### Calculated effective electron mass and mean nearest-neighbour distance for crystals that contain tellurium

Values of effective electron mass and mean nearest-neighbour distance for 17 crystals that contain tellurium are given below. They were computed with VASP using r2SCAN.

| crystal | electron mass (mₑ) | mean nearest-neighbour distance (Å) |
|---|---|---|
| ZnInAsTe (R3m) | 0.050 | 2.5407 |
| NaIn2CuTe2Se2 (C2) | 0.105 | 2.5827 |
| ZnCdTe2 (P3m1) | 0.106 | 2.7027 |
| Ga2Cu2Te3S (Pc) | 0.115 | 2.4409 |
| AlCdAgTe3 (Cm) | 0.125 | 2.6764 |
| Zn4TeSe3 (P-43m) | 0.126 | 2.4889 |
| Zn2TeSe (P3m1) | 0.132 | 2.5051 |
| AlCuTe2 (I-42d) | 0.138 | 2.5965 |
| MgZnTeSe (P3m1) | 0.145 | 2.5824 |
| CdPbTeS (R3m) | 0.195 | 2.9176 |
| Mg5HgTe3S3 (P3m1) | 0.227 | 2.5777 |
| Mg2TeS (P-4m2) | 0.286 | 2.5638 |
| KInTe2 (I4/mcm) | 0.303 | 3.0494 |
| Be4Te3Se (P-4m2) | 0.368 | 2.3852 |
| Li4TeSeO8 (Amm2) | 0.723 | 1.8032 |
| BaTiTe3 (P3m1) | 0.785 | 2.9672 |
| Mn2PbTe2Se (Imm2) | 1.155 | 2.7272 |

There is no evident relation between mean nearest-neighbour distance and effective electron mass among these crystals.